## Crystals that contain tellurium: calculated density, maximum zone-centre phonon frequency without LO shift and mean nearest-neighbour distance

The density, maximum zone-centre phonon frequency without LO shift and mean nearest-neighbour distance shown in the table for 14 crystals that contain tellurium are not measured but computed, using Stillinger-Weber as implemented in LAMMPS 22 Jul 2025. The mean atomic mass given in the table is not a result of the calculations but follows directly from the chemical formula.

| crystal | structure | mean atomic mass (u) | density (g/cm³) | max. phonon at Γ, no LO shift (cm⁻¹) | mean nearest-neighbour distance (Å) |
|---|---|---|---|---|---|
| Cd7HgTe8 | Cm | 125.52 | 6.1 | 202.0 | 2.803 |
| Zn2TeS | P3m1 | 72.60 | 5.0 | 419.0 | 2.440 |
| Zn4TeS3 | P-4m2 | 60.66 | 4.6 | 451.8 | 2.403 |
| Zn3HgTe3S | P3m1 | 101.45 | 6.2 | 398.3 | 2.552 |
| Zn4HgTe5 | Imm2 | 110.01 | 6.2 | 275.5 | 2.656 |
| CdHgTeSe | Pmm2 | 129.89 | 7.0 | 231.6 | 2.680 |
| Zn8TeSe3S4 | P3m1 | 63.49 | 4.7 | 452.0 | 2.402 |
| Cd7HgTe2Se6 | Amm2 | 107.28 | 6.1 | 249.0 | 2.645 |
| Zn2TeSe | P3m1 | 84.33 | 5.5 | 314.3 | 2.510 |
| Hg6Te3SeS2 | Cm | 144.12 | 8.1 | 331.7 | 2.622 |
| Zn5HgTe5S | Cm | 99.80 | 6.0 | 398.0 | 2.566 |
| Hg5Te4Se | I-4m2 | 159.23 | 8.1 | 200.8 | 2.753 |
| Zn5Te2S3 | C2 | 67.83 | 4.8 | 439.4 | 2.426 |
| Hg5Te3Se2 | R3m | 154.37 | 8.2 | 204.8 | 2.698 |

Of all the crystals in the table, Zn8TeSe3S4 has the highest maximum zone-centre phonon frequency without LO shift, at 452.0 cm⁻¹, whereas Hg5Te4Se has the lowest maximum zone-centre phonon frequency without LO shift, at 200.8 cm⁻¹. As a tendency, the crystals whose maximum zone-centre phonon frequency without LO shift is higher show a smaller mean nearest-neighbour distance, even if a few do not fit. Compare Zn5HgTe5S with Zn2TeSe: Zn5HgTe5S has the higher maximum zone-centre phonon frequency without LO shift, 398.0 cm⁻¹ against 314.3 cm⁻¹, while its mean nearest-neighbour distance of 2.566 Å is larger than the 2.510 Å of Zn2TeSe. Among the crystals in the table, 7 contain sulfur. Their mean maximum zone-centre phonon frequency without LO shift is 412.9 cm⁻¹, whereas the mean for the others is 239.7 cm⁻¹.